The table below lists the Grüneisen parameter, bulk modulus and mean nearest-neighbour distance of 11 crystals that contain sulfur, all calculated with PET-OMAD-S in UPET.

\begin{tabular}{lrrrr}
\hline
crystal & structure & Grüneisen parameter at 300 K & bulk modulus (GPa) & mean nearest-neighbour distance (Å) \\
\hline
RuAsS & P2\_1/c & 1.30 & 156.3 & 2.33 \\
Zn2SeS & P3m1 & 0.79 & 69.8 & 2.35 \\
Zn2SeS & P-4m2 & 0.79 & 69.3 & 2.36 \\
Zn2CdTeS2 & P3m1 & 0.58 & 59.1 & 2.42 \\
RbCu4S3 & P4/mmm & 2.14 & 48.6 & 2.43 \\
ZnCd2HgS4 & P-4m2 & 0.52 & 63.3 & 2.46 \\
Cd3HgS4 & Cm & 0.24 & 59.9 & 2.52 \\
Mg2SnS3 & P-3m1 & 1.81 & 69.5 & 2.66 \\
BaS & rock salt & 1.37 & 44.8 & 3.17 \\
K8Se3S & Pm-3m & 1.51 & 17.7 & 3.23 \\
Ba4TeS3 & Pm-3m & 1.64 & 40.9 & 3.26 \\
\hline
\end{tabular}

The largest mean nearest-neighbour distance in this set belongs to Ba4TeS3 (3.26 Å). The smallest belongs to RuAsS (2.33 Å). The bulk modulus mostly runs against the mean nearest-neighbour distance: when the mean nearest-neighbour distance is larger, the bulk modulus is usually lower. One exception is Mg2SnS3. Its mean nearest-neighbour distance is larger than that of Zn2CdTeS2 (2.66 Å against 2.42 Å), yet its bulk modulus is higher (69.5 GPa against 59.1 GPa). Similar mean nearest-neighbour distance does not guarantee similar bulk modulus: RuAsS has 2.33 Å and 156.3 GPa, while Zn2SeS (P3m1) has 2.35 Å and 69.8 GPa.